PBEsol calculations in ABINIT give the effective hole mass and band gap of the 15 crystals that contain bromine listed here.

```
crystal              structure  hole mass (mₑ)  band gap (eV)
K3Mo2BrO7             P6_3/mmc            7.06           3.12
NaBrO3                   P2_13            3.61           4.43
CsGeBr3       cubic perovskite            0.04           0.38
Cs2Pb2Br3Cl3             P-4m2            0.15           1.61
Na2IBrO6                  P2_1            2.51           3.86
Cs2LiBiBr6               Fm-3m            1.46           2.84
RbPbI2Br                P4/mmm            0.12           1.19
RbBr                 rock salt            1.35           4.19
CsPbBrCl2               P4/mmm            0.16           1.51
Na4IBr3O12                  R3            4.26           4.12
Cs3BiSbBr9                P3m1            1.05           2.10
CaBrCl                    P2/m            2.05           4.71
CsGeBrCl2               P4/mmm            0.05           0.30
RbKIBr                  P4/mmm            1.12           4.00
CsPbBr3       cubic perovskite            0.14           1.44
```

The effective hole mass is largest for K3Mo2BrO7 and smallest for CsGeBr3, at 7.06 mₑ and 0.04 mₑ. Effective hole mass and band gap tend to rise together, with a larger effective hole mass mostly paired with a larger band gap.

Compare K3Mo2BrO7 with RbBr: effective hole mass 7.06 mₑ against 1.35 mₑ, band gap 3.12 eV against 4.19 eV. The effective hole mass of K3Mo2BrO7 is larger, and still its band gap is smaller. The 4 crystals that contain oxygen have a mean effective hole mass of 4.36 mₑ, the others one of 0.70 mₑ.

Band gaps calculated with PBEsol are usually smaller than measured ones.